This table contains elastic constant C33, formation energy and elastic constant C11 of 20 crystals of three elements. The values come from PET-MAD-S 1.6 calculations run in UPET.

| crystal | structure | C33 (GPa) | formation energy (eV/atom) | C11 (GPa) |
|---|---|---|---|---|
| Rb2MgF4 | I4/mmm | 81.2 | −3.394 | 89.16 |
| LiGaS2 | P3m1 | 65.5 | −1.091 | 84.10 |
| LaB2C2 | P4/mbm | 176.9 | −0.569 | 339.11 |
| Al2SbP3 | P3m1 | 98.2 | −0.281 | 108.67 |
| Cd2PI | R3m | 34.7 | −0.386 | 63.20 |
| YPd3Ge | P4mm | 182.1 | −0.792 | 165.60 |
| AlGa4N5 | R-3m | 570.6 | −0.456 | 518.62 |
| Hf2Ta3C5 | I4/mmm | 581.7 | −0.894 | 444.33 |
| HfNb3N4 | R-3m | 311.5 | −1.337 | 364.91 |
| Si5SnC6 | P3m1 | 479.1 | −0.058 | 414.14 |
| Ti2AlCu | I4/mmm | 176.2 | −0.270 | 170.89 |
| ZnSiSb2 | I-42d | 83.0 | −0.034 | 82.55 |
| W3Mo2N5 | P-6m2 | 590.6 | −0.297 | 498.02 |
| Ca3Br4F2 | I4/mmm | 97.5 | −2.827 | 34.71 |
| Ti2Ta3C5 | I4/mmm | 568.4 | −0.893 | 457.61 |
| Ta4NbP5 | P-6m2 | 367.2 | −1.034 | 249.76 |
| Cs2IBr | P4/mmm | 27.4 | −2.016 | 27.28 |
| TiAl2Pt | P3m1 | 293.6 | −0.438 | 178.82 |
| NaAgBr2 | P4/mmm | 63.1 | −1.233 | 51.23 |
| HgPbS2 | P4/mmm | 104.7 | −0.362 | 95.52 |

Crystals with a higher elastic constant C33 tend to have a higher elastic constant C11 as well. Ca3Br4F2 and LiGaS2 do not follow this tendency. Ca3Br4F2 has the higher elastic constant C33 (97.5 GPa against 65.5 GPa), but its elastic constant C11 is lower (34.71 GPa against 84.10 GPa). The 3 crystals that contain nitrogen have a mean elastic constant C11 of 460.52 GPa. For the others the mean is 179.80 GPa. The elastic constant C11 ranges from 27.28 GPa for Cs2IBr to 518.62 GPa for AlGa4N5.